### Calculated distance to the site's neighbours and maximum gap near the Fermi level of point defects in crystals that contain indium

The 7 point defects in crystals that contain indium in the table below were calculated with r2SCAN+D3(BJ) in GPAW 26.7.0, and for each we give the distance to the site's neighbours and maximum gap near the Fermi level.

| crystal | crystal structure | defect | mean distance to neighbours (Å) | max. gap near the Fermi level (eV) |
|---|---|---|---|---|
| AlInAs2 | P-4m2 | 25% Si | 2.53 | 0.5 |
| InSe | R3m | Pb-doped, cell of 28 atoms | 2.86 | 0.3 |
| Al2InAs3 | C222 | Ge-doped, cell of 24 atoms | 2.50 | 1.4 |
| GaInSe2 | P6_3mc | 25% P, −1.5% biaxial strain in the (0001) plane | 2.30 | 0.5 |
| Ga3InTe2Se2 | P3m1 | As-doped, cell of 32 atoms | 2.46 | 0.6 |
| GaInS2 | P6_3mc | 12.5% Pb | 2.74 | 0.5 |
| InTe | – | 25% Pb, sheet | 3.00 | 0.7 |

- Looking at the distance to the site's neighbours, the largest value belongs to InTe with 25% Pb (3.00 Å) and the smallest to GaInSe2 with 25% P (2.30 Å).
- The distance to the site's neighbours and the maximum gap near the Fermi level do not appear to be related in any systematic way here.
- Of the crystals listed, 3 contain gallium. Their distance to the site's neighbours averages 2.50 Å, against 2.72 Å for the remaining ones.